This brief covers 17 sulfur vacancies. The gap between filled and empty levels and outward shift of the neighbours in the table come from my rVV10 calculations in the unnamed plane-wave code.

\begin{tabular}{lrrrr}
\hline
crystal & crystal structure & defect & gap between filled and empty levels (eV) & mean outward shift of neighbours (Å) \\
\hline
SnPS3 & Pc & S vacancy (site 3 of 6), cell of 39 atoms & 1.72 & -0.228 \\
Mo2SBr2 & Cmcm & S vacancy (4-fold site), cell of 29 atoms & 1.12 & -0.049 \\
GeS2 & Ibam & S vacancy, −2.4\% biaxial strain in the (001) plane, cell of 35 atoms & 0.98 & -0.112 \\
W2MoS6 & Cm & S vacancy (site 5 of 6), cell of 35 atoms & 0.48 & -0.022 \\
Mo2SeS3 & Pm & S vacancy (site 1 of 3), cell of 35 atoms & 0.45 & -0.010 \\
GeSnSeS & Pm & S vacancy (next to 2 Ge and 1 Sn), cell of 31 atoms & 0.44 & -0.078 \\
Al4TeSeS2 & P3m1 & S vacancy (site 2 of 2), cell of 71 atoms & 0.36 & -0.147 \\
AlGa7Se5S3 & P3m1 & S vacancy (site 2 of 3), cell of 47 atoms & 0.30 & -0.248 \\
WMo3S8 & Imm2 & S vacancy (site 3 of 4), cell of 23 atoms & 0.27 & -0.034 \\
Hf2SnSe3S3 & P3m1 & S vacancy (site 2 of 3), cell of 62 atoms & 0.26 & 0.077 \\
W2Mo2Se3S5 & P3m1 & S vacancy (site 4 of 5), cell of 35 atoms & 0.23 & -0.053 \\
WMoS4 & P-3m1 & S vacancy (site 3 of 4), cell of 35 atoms & 0.15 & -0.009 \\
Pt3SnSe4S4 & P2/m & S vacancy (site 2 of 2), cell of 23 atoms & 0.05 & 0.040 \\
CrSBr & Pmmn & S vacancy, cell of 35 atoms & 0.00 & 0.085 \\
ZrHf3S8 & P-3m1 & S vacancy (site 3 of 4), cell of 35 atoms & 0.00 & 0.325 \\
Mo2Te3S & P3m1 & S vacancy, cell of 23 atoms & 0.00 & 0.025 \\
Mo2TeS3 & P3m1 & S vacancy (site 2 of 3), cell of 23 atoms & 0.00 & -0.010 \\
\hline
\end{tabular}

I see a tendency for a larger gap between filled and empty levels to go with a smaller outward shift of the neighbours. It is not without exceptions. I note an exception in the S vacancy in Mo2SBr2 and the S vacancy in AlGa7Se5S3. The gap between filled and empty levels is 1.12 eV for the S vacancy in Mo2SBr2 and 0.30 eV for the S vacancy in AlGa7Se5S3, and the outward shift of the neighbours is -0.049 Å and -0.248 Å, so the outward shift of the neighbours of the S vacancy in Mo2SBr2 is larger. The S vacancy in Mo2SeS3 compared with the S vacancy in W2Mo2Se3S5 is a further case. Its gap between filled and empty levels is larger (0.45 eV vs. 0.23 eV), and its outward shift of the neighbours is nevertheless larger (-0.010 Å vs. -0.053 Å). The largest outward shift of the neighbours in the table belongs to the S vacancy in ZrHf3S8, at 0.325 Å, and the smallest to the S vacancy in AlGa7Se5S3, at -0.248 Å.